Crystals that contain zinc and their calculated effective electron mass, minimum direct gap, effective hole mass and formation energy

For 20 crystals that contain zinc, the effective electron mass, minimum direct gap, effective hole mass and formation energy listed here were obtained from calculations with PBEsol+D3(BJ), carried out in SIESTA.

| crystal | electron mass (mₑ) | minimum direct gap (eV) | hole mass (mₑ) | formation energy (eV/atom) |
|---|---|---|---|---|
| Zn2HgTe2Se (I-4m2) | 0.039 | 0.4 | 0.093 | -0.177 |
| ZnCdAsI (P3m1) | 0.085 | 0.4 | 0.141 | -0.232 |
| ZnCd4Se5 (I-4m2) | 0.068 | 0.8 | 0.179 | -0.479 |
| Zn3Cd3Te5S (P3m1) | 0.099 | 0.6 | 0.232 | -0.239 |
| Zn2HgSeS2 (Cm) | 0.099 | 1.0 | 0.234 | -0.634 |
| Zn3HgSe2S2 (Pmm2) | 0.096 | 0.9 | 0.236 | -0.549 |
| Zn3TeS2 (P3m1) | 0.135 | 0.4 | 0.246 | -0.548 |
| ZnHgS2 (Cm) | 0.094 | 0.7 | 0.264 | -0.568 |
| MgZnSe2 (P6_3mc) | 0.133 | 1.8 | 0.352 | -0.836 |
| MgZnSe2 (P3m1) | 0.137 | 1.8 | 0.362 | -0.835 |
| Mg3Zn3Te5S (P3m1) | 0.139 | 1.4 | 0.366 | -0.554 |
| Zn5SeS4 (I-4m2) | 0.167 | 2.1 | 0.381 | -0.765 |
| Zn7Se3S4 (R3m) | 0.145 | 1.7 | 0.388 | -0.741 |
| Mg2ZnCdSe4 (P3m1) | 0.131 | 1.5 | 0.411 | -0.827 |
| Zn6Cd2SeS7 (Cm) | 0.158 | 1.7 | 0.467 | -0.740 |
| NaZnHBr2 (Pmmm) | 0.628 | 2.4 | 0.762 | -0.997 |
| Mg2ZnCdO4 (P3m1) | 0.223 | 0.9 | 1.017 | -2.001 |
| ZnSnO3 (R32) | 0.178 | 1.2 | 1.631 | -1.646 |
| BaZnC2O6 (R-3m) | 0.671 | 3.2 | 1.742 | -1.944 |
| Mg4ZnO5 (Immm) | 0.324 | 3.7 | 2.117 | -2.694 |

Of the crystals in the table, Mg4ZnO5 has the largest effective hole mass, at 2.117 mₑ, and Zn2HgTe2Se the smallest, at 0.093 mₑ. Taken as a whole, the table shows a larger effective electron mass for crystals whose effective hole mass is larger.

Compare Mg2ZnCdSe4 and MgZnSe2 (P3m1): the effective hole mass is larger for Mg2ZnCdSe4 (0.411 mₑ against 0.362 mₑ), whereas the effective electron mass of Mg2ZnCdSe4 is smaller (0.131 mₑ against 0.137 mₑ). This does not follow the tendency. The same irregularity appears in the comparison of ZnHgS2 with Zn3Cd3Te5S. Here the effective hole mass of ZnHgS2 (0.264 mₑ) is larger than that of Zn3Cd3Te5S (0.232 mₑ), and yet the effective electron mass of ZnHgS2 is smaller, 0.094 mₑ against 0.099 mₑ. The mean effective hole mass is 1.627 mₑ for the 4 crystals that contain oxygen, as against 0.320 mₑ for the rest of the table. Whether each of these crystals can actually be prepared is not established by such calculations. Some are known only as theoretical structures.